I ran r2SCAN+D4 calculations in the unnamed code for 8 crystals of two elements. The table gives their densities. The mean atomic mass was not calculated. It is read off from the formula of each crystal.

| crystal | mean atomic mass (u) | density (g/cm³) |
|---|---|---|
| PbS (WC type) | 119.6 | 7.48 |
| YN (rock salt) | 51.5 | 5.87 |
| TaN (rock salt) | 97.5 | 15.33 |
| SnS2 (CdI2 type) | 60.9 | 4.35 |
| AlAs (zinc blende) | 51.0 | 3.73 |
| TaN (P6/mmm) | 97.5 | 14.15 |
| LiF (rock salt) | 13.0 | 2.73 |
| TaS2 (CdI2 type) | 81.7 | 6.95 |

TaN (rock salt) has the highest density in the table, at 15.33 g/cm³. LiF has the lowest, at 2.73 g/cm³. Crystals with a higher density mostly have a higher mean atomic mass as well. It is a tendency, not a strict rule.

TaN (rock salt) is one case that doesn't fit. Its density of 15.33 g/cm³ is higher than the 7.48 g/cm³ of PbS. Its mean atomic mass of 97.5 u is lower than the 119.6 u of PbS. You might expect PbS to be denser, given its heavier atoms. It is not. Its volume per atom is 26.57 Å³, while that of TaN (rock salt) is 10.56 Å³. Density is mass over that volume, and the larger volume wins out. The 3 crystals that contain tantalum have a mean density of 12.14 g/cm³. The others average 4.83 g/cm³.